Crystals that contain lutetium and their calculated formation energy, volume per atom and band gap

The table summarizes the formation energy, volume per atom and band gap computed for 13 crystals that contain lutetium, using the PBEsol method as implemented in VASP.

| crystal | structure | formation energy (eV/atom) | volume per atom (Å³) | band gap (eV) |
|---|---|---|---|---|
| LaLu3O6 | P3m1 | -3.517 | 13.4 | 3.8 |
| LaLuSc2O6 | Pm | -3.501 | 12.7 | 3.3 |
| LaLuAl2O6 | P4/mmm | -3.330 | 10.2 | 3.2 |
| Lu2YAlO6 | I4/m | -3.204 | 11.8 | 2.9 |
| Lu4P2O3 | P-6m2 | -2.532 | 16.4 | 0.0 |
| LuYCl6 | P-6 | -2.287 | 22.8 | 3.9 |
| LuGe3H3O6 | R3m | -1.440 | 13.9 | 2.0 |
| Lu4Sb2AsP | P2/m | -1.245 | 23.9 | 0.0 |
| LuCuBrN | P3m1 | -1.050 | 17.7 | 1.6 |
| Lu4CoNiPt2Sb4 | R3m | -1.006 | 21.0 | 0.0 |
| Lu2AlSi2 | Immm | -0.743 | 18.6 | 0.0 |
| Lu6AlGaC2 | P4/mmm | -0.541 | 20.4 | 0.0 |
| LuMg6Sc | P-6m2 | -0.021 | 23.1 | 0.0 |

For the 3 crystals that contain lanthanum, the band gap averages 3.4 eV, against 1.0 eV for all other entries. A higher formation energy is generally accompanied by a smaller band gap, although the trend is not strict. An exception is provided by LuCuBrN and Lu4P2O3: LuCuBrN has the higher formation energy (-1.050 eV/atom against -2.532 eV/atom), yet its band gap is larger (1.6 eV against 0.0 eV). It is known that PBEsol tends to give band gaps below the measured values.